Table of elastic constant C13, band gap and density for crystals of two elements

Using r2SCAN+SOC in the unnamed plane-wave code, we calculate the elastic constant C13, band gap and density for each of 6 crystals of two elements. The table shows the values.

```
crystal          C13 (GPa)  band gap (eV)  density (g/cm³)
Al2Mo (P6/mmm)        76.1           0.00            5.546
NaBi (P4/mmm)         14.9           0.00            6.712
CdSe (wurtzite)       37.2           0.99            5.509
CdS (wurtzite)        44.7           1.62            4.727
GeO2 (P4_12_12)        9.7           4.20            3.935
SiO2 (P4_12_12)       −9.1           6.34            2.319
```

The elastic constant C13 is highest for Al2Mo, at 76.1 GPa, and lowest for SiO2, at −9.1 GPa. As a tendency, the table pairs a larger band gap with a lower elastic constant C13. The tendency does not hold for CdS and NaBi. Although CdS has the larger band gap of the two, 1.62 eV against 0.00 eV, its elastic constant C13 of 44.7 GPa is higher than the 14.9 GPa of NaBi.